Here we have 9 films that contain cobalt, and for each one the table lists the density of states near the Fermi level and mean nearest-neighbour distance, which we calculated with PBEsol in Quantum ESPRESSO.

\begin{tabular}{lrrrr}
\hline
crystal & crystal structure & film & DOS within 0.2 eV of the Fermi level (states/eV per atom) & mean nearest-neighbour distance (Å) \\
\hline
Co2Pd7(311) & – & 10 Å, Co at the surface & 1.49 & 2.57 \\
CoNiCu(100) & C2/m & 12.2 Å & 1.11 & 2.43 \\
Co3Ni2(001) & C2/m & 7.7 Å & 1.30 & 2.38 \\
TiCoNiSi2(100) & I-4m2 & 7.1 Å & 0.85 & 2.26 \\
Co2P(001) & Pnma & 6.5 Å & 1.34 & 2.17 \\
CoP(100) & Pnma & 5.0 Å & 0.84 & 2.16 \\
Co2PdRe3B3(100) & – & 8 Å, Pd at the surface & 0.66 & 2.14 \\
CoRuMoB4(001) & – & 12 Å, Ru at the surface & 0.34 & 1.96 \\
Co2MoB4(001) & Immm & 18.5 Å & 0.34 & 1.92 \\
\hline
\end{tabular}

For mean nearest-neighbour distance, the two ends are Co2Pd7(311) at 2.57 Å and Co2MoB4(001) at 1.92 Å. There's a tendency here. Where the mean nearest-neighbour distance is larger, the density of states near the Fermi level is usually higher as well. Not every crystal fits, though. CoNiCu(100) has a mean nearest-neighbour distance of 2.43 Å against 2.17 Å for Co2P(001), but its density of states near the Fermi level, at 1.11 states/eV per atom, is lower than the 1.34 states/eV per atom of Co2P(001). So two crystals can match in mean nearest-neighbour distance and still differ in density of states near the Fermi level: Co2P(001) and CoP(100) have 2.17 Å and 2.16 Å, but 1.34 states/eV per atom and 0.84 states/eV per atom.